Surface energy and mean nearest-neighbour distance for a set of films with (110) faces

We calculated the surface energy and mean nearest-neighbour distance of 15 films with (110) faces with EAM. The calculations used LAMMPS. The table gives the results.

| crystal | crystal structure | film | surface energy (J/m²) | mean nearest-neighbour distance (Å) |
|---|---|---|---|---|
| Ta(110) | bcc | 16.3 Å | 1.76 | 2.85 |
| Ta2W(110) | P4/mmm | 4.6 Å | 2.09 | 2.75 |
| TiW6(110) | C2/m | 13.0 Å | 2.66 | 2.71 |
| WMo(110) | CsCl type | 4.4 Å | 2.37 | 2.68 |
| NiAg3(110) | P4/mmm | 8.0 Å | 1.06 | 2.67 |
| Al2Cu(110) | Pmmm | 4.3 Å | 1.16 | 2.58 |
| CuPd(110) | CsCl type | 6.4 Å | 1.55 | 2.56 |
| AlCu(110) | P4/mmm | 3.9 Å | 1.46 | 2.56 |
| Ni2PdPt(110) | Pmmm | 4.3 Å | 2.00 | 2.53 |
| CoNi2Pd2(110) | I4mm | 5.6 Å | 1.71 | 2.53 |
| NiCu3(110) | Pmmm | 8.2 Å | 2.19 | 2.50 |
| FeCo2Ni3(110) | P4mm | 6.9 Å | 1.89 | 2.49 |
| Fe(110) | bcc | 12.0 Å | 1.65 | 2.47 |
| AlNi(110) | CsCl type | 18.2 Å | 1.89 | 2.44 |
| FeCo(110) | CsCl type | 16.1 Å | 1.75 | 2.44 |

The surface energy is highest for TiW6(110), at 2.66 J/m², and lowest for NiAg3(110), at 1.06 J/m². Here, knowing the surface energy says little about the mean nearest-neighbour distance. The mean surface energy is 2.37 J/m² among the 3 crystals that contain tungsten and 1.67 J/m² among the remaining ones.